## Table of density of states near the Fermi level and Fermi velocity for crystals that contain aluminium

Below are the density of states near the Fermi level and Fermi velocity of 8 crystals that contain aluminium. They were calculated, not measured. The method was r2SCAN, and the program was GPAW 26.7.0. Before these calculations, all structures were relaxed with PBEsol. Unlike the other columns, the mean atomic mass is fixed by the formula.

| crystal | DOS within 0.2 eV of the Fermi level (states/eV per atom) | mean atomic mass (u) | mean Fermi velocity (×10⁵ m/s) |
|---|---|---|---|
| Al2CuRh (Heusler) | 0.3 | 55.10 | 8.9 |
| AlBSbAs (P3m1) | 0.2 | 58.62 | 5.4 |
| TiAl2 (fluorite) | 0.6 | 33.94 | 4.5 |
| NbAlCu2 (Heusler) | 0.7 | 61.75 | 3.2 |
| Al2NiRu (Heusler) | 0.4 | 53.43 | 4.5 |
| TiAlAu2 (Heusler) | 0.5 | 117.20 | 4.9 |
| Mg3Al (Cu3Au type) | 0.4 | 24.97 | 10.3 |
| AlCuAg (P3m1) | 0.3 | 66.13 | 9.4 |

In most pairs of crystals, the one with the higher density of states near the Fermi level has the lower Fermi velocity. An exception appears with Mg3Al and AlBSbAs. With 0.4 states/eV per atom, Mg3Al has the higher density of states near the Fermi level, while AlBSbAs has 0.2 states/eV per atom. The Fermi velocity of Mg3Al, 10.3 ×10⁵ m/s, is higher than the 5.4 ×10⁵ m/s of AlBSbAs. The highest Fermi velocity in the table belongs to Mg3Al, with 10.3 ×10⁵ m/s. The lowest belongs to NbAlCu2, with 3.2 ×10⁵ m/s.